### Computed lattice parameter b and volume per atom of selected crystals of space group I2_12_12_1 that contain arsenic

The lattice parameter b and volume per atom shown for the following 6 crystals of space group I2_12_12_1 that contain arsenic were obtained by calculation, with PBEsol as the method and Quantum ESPRESSO as the code.

| crystal | b (Å) | volume per atom (Å³) |
|---|---|---|
| ZnGeAsP | 5.55 | 21.0 |
| Ga3CuAsPTe2 | 5.74 | 24.0 |
| ZnSiSbAs | 5.83 | 24.1 |
| MgSiAsP | 5.88 | 22.0 |
| GaInSbAs | 6.09 | 28.2 |
| HgSiSbAs | 6.13 | 26.8 |

At 6.13 Å, the lattice parameter b of HgSiSbAs is the largest in the set. At the other end is ZnGeAsP, with 5.55 Å. In most cases, a crystal whose volume per atom is larger also has a larger lattice parameter b. The trend does not hold for Ga3CuAsPTe2 and MgSiAsP. Although Ga3CuAsPTe2 has a larger volume per atom (24.0 Å³ versus 22.0 Å³), its lattice parameter b is smaller, at 5.74 Å compared with 5.88 Å. Of the crystals listed, 3 contain phosphorus. Their mean lattice parameter b is 5.72 Å, compared with 6.02 Å for the others.

Calculations of this kind do not show whether all of these crystals can be made, and some of them exist only on paper.